The following table covers 7 crystals that contain tantalum. The minimum direct gap, density and mean nearest-neighbour distance given there were calculated in VASP with PBEsol.

| crystal | minimum direct gap (eV) | density (g/cm³) | mean nearest-neighbour distance (Å) |
|---|---|---|---|
| TaTl3O4 (I-43m) | 2.8 | 9.1 | 2.21 |
| LaLuTa2O8 (P2) | 4.1 | 8.8 | 1.99 |
| LaTaSn2O6 (R-3) | 2.5 | 7.2 | 2.11 |
| Ba3SrTa2O9 (P-3m1) | 3.5 | 7.2 | 2.18 |
| LiTaO3 (R-3) | 4.4 | 7.0 | 1.96 |
| NaLaTa2O7 (P4/mmm) | 2.3 | 6.5 | 2.10 |
| Li4TaV2BiO12 (R3) | 1.5 | 5.8 | 1.87 |

The density is highest for TaTl3O4 and lowest for Li4TaV2BiO12, at 9.1 g/cm³ and 5.8 g/cm³. Crystals with a larger mean nearest-neighbour distance tend, on the whole, to have a higher density as well. For LaTaSn2O6 and LaLuTa2O8 the tendency is reversed. The mean nearest-neighbour distance is 2.11 Å for LaTaSn2O6 and 1.99 Å for LaLuTa2O8, while the density is 7.2 g/cm³ and 8.8 g/cm³, so that the density of LaTaSn2O6 is lower despite its larger mean nearest-neighbour distance.

Please bear in mind that some of these crystals exist only on paper, and calculations of this kind cannot show whether all of them can be made.